I ran HSE06 calculations in VASP 6.6.1 for 8 films that contain selenium and collected their electron affinity, ionisation energy and band gap in the table below. The structures were relaxed beforehand with PBEsol, not with the method used here.

| crystal | crystal structure | film | electron affinity (eV) | ionisation energy (eV) | band gap (eV) |
|---|---|---|---|---|---|
| Li2Se(111) | antifluorite | 17.2 Å | 1.13 | 5.2 | 4.0 |
| CdSe(10-10) | wurtzite | 14.9 Å | 4.26 | 6.2 | 2.0 |
| Pb2SeS(110) | P4mm | 12.3 Å | 3.07 | 4.7 | 1.7 |
| SnPb4TeSe4(11-20) | R3m | 6.5 Å | 3.85 | 4.7 | 0.8 |
| Ge3TeSeS(11-20) | P3m1 | 4.0 Å | 3.66 | 5.1 | 1.5 |
| Mg3Hg2SeS4(11-20) | R3m | 6.2 Å | 3.58 | 6.2 | 2.6 |
| Os3Te2Se4(001) | – | 9 Å, Te at the surface | 4.24 | 5.0 | 0.8 |
| GaCuSe2(110) | I-42d | 7.9 Å | 3.71 | 5.8 | 2.1 |

As a rule in this table, a higher ionisation energy goes together with a larger band gap. An exception is CdSe(10-10): its ionisation energy is higher than that of Li2Se(111) (6.2 eV against 5.2 eV), yet its band gap is smaller (2.0 eV against 4.0 eV).